All values of volume per atom and density in this table come from PBEsol+rVV10 calculations performed with VASP on 13 crystals of two elements.

```json
[
  {"crystal": "TaN (NiAs type)", "volume per atom (Å³)": 10.6, "density (g/cm³)": 15.27},
  {"crystal": "InPd (CsCl type)", "volume per atom (Å³)": 17.0, "density (g/cm³)": 10.78},
  {"crystal": "ErBi (rock salt)", "volume per atom (Å³)": 30.6, "density (g/cm³)": 10.22},
  {"crystal": "MnSn2 (I4/mcm)", "volume per atom (Å³)": 18.6, "density (g/cm³)": 8.70},
  {"crystal": "PbSe (rock salt)", "volume per atom (Å³)": 28.2, "density (g/cm³)": 8.42},
  {"crystal": "Eu2O3 (P-3m1)", "volume per atom (Å³)": 13.9, "density (g/cm³)": 8.39},
  {"crystal": "MoTe2 (P6_3/mmc)", "volume per atom (Å³)": 24.2, "density (g/cm³)": 8.03},
  {"crystal": "WO3 (P4/nmm)", "volume per atom (Å³)": 13.9, "density (g/cm³)": 6.93},
  {"crystal": "YSb (rock salt)", "volume per atom (Å³)": 28.5, "density (g/cm³)": 6.13},
  {"crystal": "TiSe2 (CdI2 type)", "volume per atom (Å³)": 20.4, "density (g/cm³)": 5.59},
  {"crystal": "ZnS (wurtzite)", "volume per atom (Å³)": 19.2, "density (g/cm³)": 4.22},
  {"crystal": "GaP (wurtzite)", "volume per atom (Å³)": 20.0, "density (g/cm³)": 4.18},
  {"crystal": "BN (R3m)", "volume per atom (Å³)": 9.0, "density (g/cm³)": 2.29}
]
```

No clear relation between the density and the volume per atom is apparent in this table. Since density is the mean atomic mass divided by the volume per atom, it can be read off directly from these two quantities. For masses in u and volumes in Å³, the quotient times 1.6605 is the density in g/cm³. A similar density does not guarantee a similar volume per atom: PbSe and Eu2O3 have 8.42 g/cm³ and 8.39 g/cm³, respectively, but 28.2 Å³ and 13.9 Å³.